All longitudinal speed of sound, elastic constant C33 and density values in the following table come from PET-MAD-S 1.6 calculations in UPET. The table covers 17 crystals that contain nitrogen.

```
crystal,longitudinal speed of sound (km/s),C33 (GPa),density (g/cm³)
VW2N3 (R32),6.3,655,13.194
ZrHf3N4 (R-3m),5.7,343,12.044
Hf2Nb3N5 (R-3m),6.0,337,10.459
GaBiN2 (R-3m),5.0,334,9.964
ZrTaNb2N4 (R3m),6.2,346,9.559
Pb2NCl (R-3m),3.1,99,8.417
Ba2Hf2H3N3 (P-4m2),5.1,182,7.516
TiMoN2 (P-3m1),8.5,553,7.207
InAlN2 (R-3m),7.7,506,6.799
Al2Ga5N7 (R-3m),8.5,578,6.555
LaScInN3 (I4mm),5.9,188,6.516
AlIn2N3 (I-4m2),6.6,222,6.052
Ga2InB2N5 (I-4m2),8.1,440,6.001
SiGe5N8 (I-4),8.3,313,5.462
GaB4N5 (R3m),11.9,868,4.406
Si5CN8 (I-4),12.1,438,3.535
B2PN (R3m),11.9,628,3.131
```

As a rule, where the density is higher, the longitudinal speed of sound is lower. Compare VW2N3 with Pb2NCl: with density values of 13.194 g/cm³ and 8.417 g/cm³, the density of VW2N3 is higher. Its longitudinal speed of sound, however, is higher, at 6.3 km/s against 3.1 km/s. No crystal in the table has a longitudinal speed of sound above that of Si5CN8 (12.1 km/s) or below that of Pb2NCl (3.1 km/s).

Whether all of these crystals can be made is not something these calculations show. Some of them exist only on paper.